Ionisation energy, electron affinity and minimum direct gap across films that contain oxygen

For 7 films that contain oxygen I calculated the ionisation energy, electron affinity and minimum direct gap with r2SCAN, using the unnamed plane-wave code, and collected the results in the table below. Before these calculations, the structures had been relaxed with a different method, PBE.

```
crystal	crystal structure	film	ionisation energy (eV)	electron affinity (eV)	minimum direct gap (eV)
RbLuSO(11-20)	R3m	5.5 Å	4.4	1.965	2.426
Mg2ZnO3(001)	Immm	9.1 Å	4.6	2.681	1.887
Ta2O5(010)	Pmmn	19.7 Å	5.9	4.361	2.404
SnO2(100)	P4_2/nmc	7.2 Å	7.0	6.272	0.928
NaNbO3(10-11)	R-3	8.9 Å	6.7	2.519	4.377
SrMgO2(001)	Pnma	17.1 Å	5.8	2.485	3.460
ZnSnO3(001)	C2/m	15.3 Å	8.0	5.971	2.121
```

As a rough rule, crystals with a larger minimum direct gap here tend to have a smaller electron affinity, though not in every case. For NaNbO3(10-11) and RbLuSO(11-20), the minimum direct gap is 4.377 eV and 2.426 eV, and the electron affinity is 2.519 eV and 1.965 eV. Here the crystal with the larger minimum direct gap has the larger electron affinity, against the tendency. The largest minimum direct gap in the table belongs to NaNbO3(10-11) (4.377 eV). The smallest belongs to SnO2(100) (0.928 eV). Although RbLuSO(11-20) and Ta2O5(010) nearly match in minimum direct gap (2.426 eV, 2.404 eV), their electron affinity values of 1.965 eV and 4.361 eV are clearly apart.